### Surface energy and density of states near the Fermi level of films that contain carbon

Listed below are the surface energy and density of states near the Fermi level of 8 films that contain carbon. The values were calculated with VASP 6.6.1 at the PBE level.

```
crystal           crystal structure    film  surface energy (J/m²)  DOS within 0.2 eV of the Fermi level (states/eV per atom)
Hf3TiC2N2(110)                 P4mm   6.8 Å                  1.484                                                       0.26
HfTa2C3(001)                   Immm  14.4 Å                  3.580                                                       0.29
Zr4CN3(11-20)                  R-3m   8.2 Å                  2.733                                                       0.45
TiC(110)                  rock salt   4.6 Å                  3.676                                                       0.52
HfTaNb2C3(11-20)                R3m   6.3 Å                  2.997                                                       0.54
VC(001)                   rock salt   6.3 Å                  1.231                                                       0.60
TiTaAlC(10-10)                P-3m1   5.3 Å                  2.552                                                       0.72
NbW3C4(100)                    Imm2   4.4 Å                  3.390                                                       0.77
```

The surface energies range from 1.231 J/m² for VC(001) to 3.676 J/m² for TiC(110). The surface energy and the density of states near the Fermi level of the listed crystals do not appear to be correlated in any clear way.